**Crystals that contain iridium and their volume per atom and density**

This table covers 9 crystals that contain iridium. It gives their volume per atom and density, calculated with PBE. The program was VASP 6.6.1. The mass column needs no calculation. The formula fixes it.

| crystal | structure | volume per atom (Å³) | density (g/cm³) | mean atomic mass (u) |
|---|---|---|---|---|
| Ir2C | R-3m | 12.40 | 17.7 | 132.2 |
| Ir3O | Im-3m | 15.21 | 16.2 | 148.2 |
| NiPdIrWMo | Cm | 14.67 | 14.4 | 127.4 |
| Rh5Ir | P4/mmm | 14.12 | 13.9 | 117.8 |
| PdIr3B | P6/mmm | 17.29 | 13.3 | 138.8 |
| IrP | rock salt | 15.00 | 12.4 | 111.6 |
| Ir2Mo3 | Pm-3m | 20.21 | 11.0 | 134.5 |
| IrSi2Ge2 | P3_121 | 16.98 | 7.7 | 78.7 |
| Al7Ir | Fm-3m | 15.34 | 5.2 | 47.6 |

The volume per atom is largest for Ir2Mo3, 20.21 Å³, and smallest for Ir2C, 12.40 Å³. The volume per atom and the density tend to move in opposite directions. A larger volume per atom usually comes with a lower density. An exception: Ir3O has a larger volume per atom than Rh5Ir (15.21 Å³ against 14.12 Å³). Its density is higher all the same (16.2 g/cm³ against 13.9 g/cm³). Why is Ir3O denser than Rh5Ir despite its larger volume per atom? The mean atomic mass of Ir3O is 148.2 u. For Rh5Ir it is 117.8 u. Density equals mean atomic mass divided by volume per atom, and the mass difference outweighs the volume difference. PdIr3B is also an exception. Its volume per atom is larger than that of Al7Ir, 17.29 Å³ against 15.34 Å³. Yet its density is higher: 13.3 g/cm³ against 5.2 g/cm³. PdIr3B is denser than Al7Ir because its atoms are heavier on average. The mean atomic masses are 138.8 u and 47.6 u. This more than offsets the larger volume per atom of PdIr3B. PdIr3B and IrSi2Ge2 have nearly the same volume per atom: 17.29 Å³ and 16.98 Å³. Their density differs clearly: 13.3 g/cm³ and 7.7 g/cm³.